# Values of reflectance at 589 nm and extinction coefficient at 193 nm in crystals of three elements

The reflectance at 589 nm and extinction coefficient at 193 nm in this table rest on calculations with EV93 in VASP and cover 6 crystals of three elements. The geometries rest on a prior relaxation with r2SCAN, a different method from the one used for the values.

```
crystal	structure	reflectance at 589 nm (%)	extinction coefficient at 193 nm
ZnPb3Se4	Pm-3m	46	1.56
W3MoO12	I4mm	25	0.95
ZnPbSe2	P4/mmm	56	1.66
CrW3O12	I4mm	27	1.48
ReW3O12	I4mm	18	0.86
Zn3PbSe4	Pm-3m	49	1.86
```

Crystals with a higher extinction coefficient at 193 nm tend to have a higher reflectance at 589 nm as well, though not in every case. Zn3PbSe4 runs against this trend. Its extinction coefficient at 193 nm is higher than that of ZnPbSe2 (1.86 against 1.66), yet its reflectance at 589 nm is lower (49 % against 56 %). No crystal here exceeds Zn3PbSe4 in extinction coefficient at 193 nm (1.86), and none falls below ReW3O12 (0.86). A mean extinction coefficient at 193 nm of 1.69 holds for the 3 crystals that contain lead, against 1.10 for the rest.